# A table of maximum gap near the Fermi level, distance to the site's neighbours and change in volume per atom for point defects in crystals that contain aluminium

Calculated maximum gap near the Fermi level, distance to the site's neighbours and change in volume per atom are given for 12 point defects in crystals that contain aluminium, using PBEsol as implemented in the unnamed code.

<table>
<tr><th>crystal</th><th>crystal structure</th><th>defect</th><th>max. gap near the Fermi level (eV)</th><th>mean distance to neighbours (Å)</th><th>change in volume (%)</th></tr>
<tr><td>Al2O3</td><td>R-3c</td><td>Ir-doped, cell of 40 atoms</td><td>3.279</td><td>2.0331</td><td>1.87</td></tr>
<tr><td>Sr2TaAlO6</td><td>Fm-3m</td><td>S-doped, cell of 40 atoms</td><td>3.082</td><td>2.2305</td><td>3.68</td></tr>
<tr><td>Al2GaInO6</td><td>R3</td><td>Mo-doped, cell of 40 atoms</td><td>2.716</td><td>2.0823</td><td>2.63</td></tr>
<tr><td>Al4CO4</td><td>Cmc2_1</td><td>6.25% S</td><td>2.041</td><td>2.2114</td><td>2.05</td></tr>
<tr><td>YAlGaInO6</td><td>R3</td><td>Sn-doped, cell of 40 atoms</td><td>2.020</td><td>2.2407</td><td>0.33</td></tr>
<tr><td>AlAgS2</td><td>P3m1</td><td>12.5% Se</td><td>1.523</td><td>2.4782</td><td>2.24</td></tr>
<tr><td>GaAlP2</td><td>P3m1</td><td>12.5% Se</td><td>1.265</td><td>2.5267</td><td>1.88</td></tr>
<tr><td>Al4AsP3</td><td>Amm2</td><td>C-doped, cell of 48 atoms</td><td>1.156</td><td>1.9968</td><td>-2.27</td></tr>
<tr><td>AlCuSe2</td><td>I-42d</td><td>Cd-doped, cell of 40 atoms</td><td>0.770</td><td>2.6311</td><td>2.71</td></tr>
<tr><td>AlGa2Sb3</td><td>C222_1</td><td>12.5% Mg</td><td>0.322</td><td>2.7467</td><td>1.15</td></tr>
<tr><td>Al3In4Sb7</td><td>Cm</td><td>Ge-doped, cell of 42 atoms</td><td>0.314</td><td>2.6035</td><td>-0.96</td></tr>
<tr><td>GaAlSb2</td><td>R3m</td><td>Zn-doped, cell of 28 atoms</td><td>0.255</td><td>2.6026</td><td>-0.59</td></tr>
</table>

The data show a tendency for maximum gap near the Fermi level to be smaller where distance to the site's neighbours is larger. An exception is S-doped Sr2TaAlO6, whose distance to the site's neighbours of 2.2305 Å exceeds that of C-doped Al4AsP3 (1.9968 Å), yet whose maximum gap near the Fermi level (3.082 eV) is larger than that of C-doped Al4AsP3 (1.156 eV). The largest maximum gap near the Fermi level in the table belongs to Ir-doped Al2O3 (3.279 eV), the smallest to Zn-doped GaAlSb2 (0.255 eV).